Values of mean nearest-neighbour distance, elastic constant C11 and transverse speed of sound for a set of crystals with the half-Heusler structure

Below are the mean nearest-neighbour distance, elastic constant C11 and transverse speed of sound of 9 crystals with the half-Heusler structure. None of these numbers comes from experiment. They were all calculated in Quantum ESPRESSO 7.5 at the LDA level.

```
crystal  mean nearest-neighbour distance (Å)  C11 (GPa)  transverse speed of sound (km/s)
PtRhSi                                  2.41      462.1                               2.7
CoPtSi                                  2.34      401.2                               2.6
TiNiSi                                  2.37      307.2                               4.4
ZrPdGe                                  2.62      213.0                               2.8
TiPdGe                                  2.53      208.3                               2.8
LiAlGe                                  2.55      126.3                               3.9
AlCuGe                                  2.50      105.5                               1.3
CaMgGe                                  2.86      105.4                               3.3
SrMgGe                                  2.98       92.1                               2.4
```

The elastic constant C11 and the mean nearest-neighbour distance tend to move in opposite directions in this table. A crystal with a higher elastic constant C11 will most often have a smaller mean nearest-neighbour distance. A few may break the pattern. Not every pair follows the trend. For ZrPdGe the elastic constant C11 is 213.0 GPa and the mean nearest-neighbour distance is 2.62 Å. For AlCuGe they are 105.5 GPa and 2.50 Å. So ZrPdGe has the higher elastic constant C11, but its mean nearest-neighbour distance is larger. Which crystal has the largest mean nearest-neighbour distance? It is SrMgGe, at 2.98 Å. The smallest belongs to CoPtSi, at 2.34 Å.